**Computed formation energy, mean nearest-neighbour distance and density across crystals that contain gallium**

Calculations with PET-MAD-S 1.6 in UPET 0.3.1 provided the formation energy, mean nearest-neighbour distance and density of 8 crystals that contain gallium, which are summarized in the table below. The mean atomic mass requires no calculation of the crystal. It is obtained from the formula alone.

| crystal | mean atomic mass (u) | formation energy (eV/atom) | mean nearest-neighbour distance (Å) | density (g/cm³) |
|---|---|---|---|---|
| Ga2Ag2Te3Se (Fmm2) | 102.1 | -0.20 | 2.70 | 6.664 |
| GaIn2As3 (P3m1) | 87.4 | -0.38 | 2.55 | 5.455 |
| Ga3In4As7 (C2) | 85.2 | -0.39 | 2.52 | 5.459 |
| Ga4Sb3P (Pmm2) | 84.4 | -0.26 | 2.52 | 5.288 |
| Al3Ga3Sb5P (P3m1) | 77.5 | -0.28 | 2.58 | 4.660 |
| GaInTeS2 (Imm2) | 75.3 | -0.70 | 2.41 | 4.344 |
| Ga4InAsP4 (R3m) | 59.3 | -0.45 | 2.39 | 4.508 |
| Al3GaP4 (Cm) | 34.3 | -0.68 | 2.37 | 2.778 |

Of all entries, Al3GaP4 shows the smallest mean nearest-neighbour distance, 2.37 Å, and Ga2Ag2Te3Se the largest, 2.70 Å. There is a general tendency for the mean nearest-neighbour distance to be larger in crystals whose mean atomic mass is higher. An exception is found in Ga3In4As7 and Al3Ga3Sb5P. The mean atomic mass is 85.2 u for Ga3In4As7 and 77.5 u for Al3Ga3Sb5P, so Ga3In4As7 has the higher mean atomic mass, while its mean nearest-neighbour distance, 2.52 Å, is smaller than that of Al3Ga3Sb5P, 2.58 Å.